**Calculated values: net spin moment per atom outside the frozen 4f shells and volume per atom of crystals that contain chromium**

All values below are calculated results, not measurements: net spin moment per atom outside the frozen 4f shells and volume per atom of 19 crystals that contain chromium, obtained with PBE using VASP 6.6.1.

```json
[
  {"crystal": "Sm10Zn3Cr", "structure": "P6_3/mmc", "net moment per atom, without frozen 4f (μB)": 0.12, "volume per atom (Å³)": 28.18},
  {"crystal": "Tb11Cr4In9", "structure": "Cmmm", "net moment per atom, without frozen 4f (μB)": 0.00, "volume per atom (Å³)": 25.19},
  {"crystal": "TbCrPb", "structure": "Pnma", "net moment per atom, without frozen 4f (μB)": 0.00, "volume per atom (Å³)": 24.70},
  {"crystal": "Pr3CrCu2", "structure": "I4_1/amd", "net moment per atom, without frozen 4f (μB)": 0.00, "volume per atom (Å³)": 23.69},
  {"crystal": "Sm2Cr3Sn4", "structure": "Cmce", "net moment per atom, without frozen 4f (μB)": 1.10, "volume per atom (Å³)": 22.73},
  {"crystal": "Ho3Cr3Ga", "structure": "Cmcm", "net moment per atom, without frozen 4f (μB)": 0.00, "volume per atom (Å³)": 21.42},
  {"crystal": "Nd2Cr2GeS8", "structure": "Cmc2_1", "net moment per atom, without frozen 4f (μB)": 0.46, "volume per atom (Å³)": 21.26},
  {"crystal": "DyMg2Cr3S8", "structure": "R-3m", "net moment per atom, without frozen 4f (μB)": 0.00, "volume per atom (Å³)": 20.30},
  {"crystal": "Dy3Cr2Si2As", "structure": "Cmcm", "net moment per atom, without frozen 4f (μB)": 0.50, "volume per atom (Å³)": 19.44},
  {"crystal": "Tb2CrGa6Ge2", "structure": "P4/mmm", "net moment per atom, without frozen 4f (μB)": 0.20, "volume per atom (Å³)": 19.15},
  {"crystal": "ErCr6Sn6", "structure": "Cmmm", "net moment per atom, without frozen 4f (μB)": 0.00, "volume per atom (Å³)": 18.70},
  {"crystal": "SmCrS3", "structure": "Pnma", "net moment per atom, without frozen 4f (μB)": 0.00, "volume per atom (Å³)": 18.61},
  {"crystal": "TmCr6Sb6", "structure": "Cmcm", "net moment per atom, without frozen 4f (μB)": 1.02, "volume per atom (Å³)": 18.52},
  {"crystal": "Tb2Cr3Ru", "structure": "Ama2", "net moment per atom, without frozen 4f (μB)": 0.00, "volume per atom (Å³)": 17.79},
  {"crystal": "BaLi4PrCr8", "structure": "Ima2", "net moment per atom, without frozen 4f (μB)": 0.00, "volume per atom (Å³)": 17.28},
  {"crystal": "Er2Mn2Cr2Ge5", "structure": "C2/c", "net moment per atom, without frozen 4f (μB)": 0.00, "volume per atom (Å³)": 16.65},
  {"crystal": "ErCr6Ge6", "structure": "P6/mmm", "net moment per atom, without frozen 4f (μB)": 0.00, "volume per atom (Å³)": 14.37},
  {"crystal": "ErCr5Si3", "structure": "Cmcm", "net moment per atom, without frozen 4f (μB)": 0.10, "volume per atom (Å³)": 14.27},
  {"crystal": "Tm2CrFeB4", "structure": "Pmmn", "net moment per atom, without frozen 4f (μB)": 0.06, "volume per atom (Å³)": 12.56}
]
```

I see no consistent connection between volume per atom and net spin moment per atom outside the frozen 4f shells in these data. Of all entries, Sm10Zn3Cr has the largest volume per atom, at 28.18 Å³. Tm2CrFeB4 has the smallest, at 12.56 Å³.